We calculated elastic constant C11, formation energy and bulk modulus for 7 crystals of space group P-43m. The runs used PET-OMAD-S in UPET. Results are in the table.

| crystal | C11 (GPa) | formation energy (eV/atom) | bulk modulus (GPa) |
|---|---|---|---|
| Si5Ge3 | 125 | 0.01 | 80 |
| Cu3PSe4 | 96 | −0.13 | 73 |
| Al3InSb4 | 73 | −0.10 | 49 |
| Mg3Cu3Bi4 | 49 | 0.14 | 46 |
| AlGa3Bi4 | 54 | 0.07 | 40 |
| CaLi3GaTe4 | 54 | −0.73 | 33 |
| Ca4SiBr4 | 45 | −1.35 | 28 |

Si5Ge3 has the highest bulk modulus in the table, at 80 GPa. Ca4SiBr4 has the lowest, at 28 GPa. The trend is positive. Crystals whose bulk modulus is higher usually show a higher elastic constant C11. Compare Mg3Cu3Bi4 and CaLi3GaTe4. Bulk modulus: 46 GPa and 33 GPa. Elastic constant C11: 49 GPa and 54 GPa. So Mg3Cu3Bi4 has the higher bulk modulus but the lower elastic constant C11.